## Formation energy and effective electron mass of crystals that contain silver

The table below gives the formation energy and effective electron mass of 13 crystals that contain silver, calculated with PBE in GPAW. The mean atomic mass listed here requires no calculation beyond averaging the atomic masses in the formula.

```
crystal                mean atomic mass (u)  formation energy (eV/atom)  electron mass (mₑ)
Cs5AgS3 (P-62m)                        96.5                       −0.83               0.364
Ag3PS4 (I-42m)                         60.4                       −0.18               0.191
K5AgS3 (P-62m)                         44.4                       −0.83               0.317
K2Na3Ag3Se4 (Cm)                       65.6                       −0.75               0.258
Cs3KAg2Bi2 (Pm)                       133.9                       −0.34               0.188
AgAuF4 (I4/mcm)                        63.5                       −1.06               1.676
Ag2SnCl6 (P4/mnc)                      60.8                       −0.74               0.447
SrAgAsS3 (Cc)                          61.1                       −0.78               0.682
Cs3KAg2BiSb (Pm)                      123.0                       −0.37               0.218
Ca2InAgO4 (P4/mmm)                     45.9                       −1.66               0.348
GaAgAsCl (I2_12_12_1)                  72.0                       −0.31               0.098
In2Ag4BrCl5 (P3m1)                     76.5                       −0.55               0.401
Na2InAgH4O4 (I-42m)                    28.1                       −0.92               0.604
```

As a rule, though not without exceptions, the crystals with a higher formation energy are those with a smaller effective electron mass. SrAgAsS3 and Ca2InAgO4 illustrate an exception: the formation energy of SrAgAsS3 (−0.78 eV/atom) is higher than that of Ca2InAgO4 (−1.66 eV/atom), but the effective electron mass of SrAgAsS3 (0.682 mₑ) is larger than that of Ca2InAgO4 (0.348 mₑ). In terms of effective electron mass, AgAuF4 (1.676 mₑ) and GaAgAsCl (0.098 mₑ) mark the two ends of the range.